## Calculated longitudinal speed of sound, Young's modulus and Poisson's ratio of crystals of space group P6/mmm

This table contains 11 crystals of space group P6/mmm. For each, the longitudinal speed of sound, Young's modulus and Poisson's ratio were calculated with LDA in VASP.

\begin{tabular}{lrrr}
\hline
crystal & longitudinal speed of sound (km/s) & Young's modulus (GPa) & Poisson's ratio \\
\hline
TiB2 & 11.793 & 627 & 0.127 \\
AlB2 & 11.043 & 354 & 0.205 \\
MgB2 & 11.037 & 309 & 0.181 \\
NbB2 & 9.363 & 554 & 0.207 \\
HfB2 & 7.368 & 601 & 0.140 \\
WO3 & 7.363 & 295 & 0.245 \\
Ti & 6.425 & 157 & 0.295 \\
Zr & 4.863 & 115 & 0.323 \\
In2Ni3Au & 4.424 & 131 & 0.346 \\
Hf & 3.805 & 162 & 0.282 \\
BaLi5 & 3.261 & 11 & 0.358 \\
\hline
\end{tabular}

The Young's modulus ranges from 11 GPa for BaLi5 to 627 GPa for TiB2. Across the table, the Poisson's ratio mostly decreases as the Young's modulus increases.

Compared with MgB2, NbB2 has a higher Young's modulus (554 GPa against 309 GPa) but a Poisson's ratio that is higher (0.207 against 0.181). This pair runs against the tendency. The mean Young's modulus is 489 GPa among the 5 crystals that contain boron and 145 GPa among the others.